This table collects calculated maximum zone-centre phonon frequency without LO shift, mean nearest-neighbour distance, formation energy and minimum optical phonon frequency for 13 crystals of space group Immm, obtained with MACE-MPA-0 in MACE 0.3.16.

| crystal | max. phonon at Γ, no LO shift (cm⁻¹) | mean nearest-neighbour distance (Å) | formation energy (eV/atom) | min. optical phonon at Γ (cm⁻¹) |
|---|---|---|---|---|
| Ni2Cu3 | 237 | 2.514 | 0.03 | 98.6 |
| Ge2PbSe3 | 158 | 2.842 | -0.30 | -90.5 |
| Pt2W | 156 | 2.750 | -0.35 | 86.8 |
| Nb3WSi8 | 376 | 2.651 | -0.45 | 135.5 |
| YGa2N3 | 540 | 2.133 | -0.52 | -259.3 |
| TaNbS5 | 413 | 2.396 | -0.60 | -138.8 |
| NbPt2 | 177 | 2.809 | -0.71 | 89.5 |
| ZrTa4C5 | 642 | 2.236 | -0.71 | 90.3 |
| Ba3LaBi2 | 84 | 3.586 | -0.74 | 36.3 |
| Hf2TiNb2N5 | 577 | 2.190 | -1.48 | -57.4 |
| Lu2TaN3O | 839 | 2.036 | -1.75 | -217.7 |
| Ca2ZnO3 | 448 | 2.265 | -2.50 | -120.8 |
| Ce2HfO6 | 568 | 2.254 | -3.60 | 63.2 |

- The mean nearest-neighbour distance of Ba3LaBi2, 3.586 Å, is the largest value in the table, and that of Lu2TaN3O, 2.036 Å, is the smallest.
- Crystals with a larger mean nearest-neighbour distance mostly have a lower maximum zone-centre phonon frequency without LO shift.
- The tendency does not hold for ZrTa4C5 and YGa2N3. Although the mean nearest-neighbour distance of ZrTa4C5 is larger (2.236 Å against 2.133 Å), its maximum zone-centre phonon frequency without LO shift is higher (642 cm⁻¹ against 540 cm⁻¹).

A negative entry in this phonon table represents an imaginary frequency. Where one appears, the structure cannot be stable in the given form.